This entry records the density, formation energy and mean nearest-neighbour distance of 9 crystals of three elements. The values came from PBE+D3(BJ) calculations run in VASP.

```
crystal  structure  density (g/cm³)  formation energy (eV/atom)  mean nearest-neighbour distance (Å)
ZrTiCl8        P-1            2.677                      -1.785                                 2.33
LiGaO2        P4mm            3.499                      -1.586                                 1.90
HfSnCl8        P-1            3.532                      -1.486                                 2.39
Ge4SeS7       P3m1            4.170                      -0.313                                 2.43
CaCdI4        P2/m            4.891                      -1.394                                 3.04
Cu2PBr       P-6m2            4.952                       0.177                                 2.30
CdSnSb2      I-42d            5.693                       0.037                                 2.82
SnTeSe        C2/m            6.535                      -0.237                                 2.81
ReWTe4          Pm            9.867                      -0.028                                 2.70
```

The table showed a tendency for the density to be higher in crystals whose formation energy was higher. Against this tendency, the density of Cu2PBr (4.952 g/cm³) was lower than that of SnTeSe (6.535 g/cm³), even though Cu2PBr had the higher formation energy (0.177 eV/atom against -0.237 eV/atom).